Gap between filled and empty levels and defect formation energy of point defects in crystals that contain tellurium

The table lists the gap between filled and empty levels and defect formation energy of 10 point defects in crystals that contain tellurium, calculated with r2SCAN+D3(BJ) in VASP 6.6.1.

| crystal | crystal structure | defect | gap between filled and empty levels (eV) | defect formation energy (eV) |
|---|---|---|---|---|
| W2MoTeS5 | Cm | S vacancy (site 2 of 5), cell of 26 atoms | 0.503 | 3.334 |
| W2TeSe2S | P3m1 | Se vacancy (site 1 of 2), cell of 23 atoms | 0.515 | 3.197 |
| Bi4Te3Se3 | R3m | Se-on-Bi antisite (site 1 of 4), cell of 30 atoms | 0.000 | 2.152 |
| Bi3SbTe6 | Pm | Te vacancy (site 2 of 6), cell of 29 atoms | 0.452 | 2.047 |
| ScSb3Te4Se2 | Pm | Te vacancy (site 2 of 4), cell of 29 atoms | 0.575 | 1.966 |
| W2TeSeS2 | P3m1 | Te vacancy, cell of 23 atoms | 0.343 | 1.754 |
| BiSb5Te9 | Cm | Sb vacancy (site 5 of 5), cell of 29 atoms | 0.000 | 1.742 |
| Mo2TeSeS2 | P3m1 | Te-on-S antisite (site 2 of 2), cell of 24 atoms | 0.521 | 1.232 |
| TeSe | P2 | Cu interstitial, cell of 25 atoms | 0.000 | 0.693 |
| In2TeSe | Pmn2_1 | Se-on-Te antisite (site 1 of 2), cell of 32 atoms | 0.681 | -0.394 |

The gap between filled and empty levels showed no clear dependence on defect formation energy across the table. The Te vacancy in W2TeSeS2 and the Sb vacancy in BiSb5Te9 had nearly the same defect formation energy (1.754 eV and 1.742 eV), but their gap between filled and empty levels differed clearly (0.343 eV against 0.000 eV). Averaged over the 3 crystals that contain tungsten, the defect formation energy was 2.762 eV. For the remaining crystals the mean was 1.348 eV. At 3.334 eV, the S vacancy in W2MoTeS5 showed the highest defect formation energy of the table. The Se-on-Te antisite in In2TeSe showed the lowest defect formation energy, at -0.394 eV.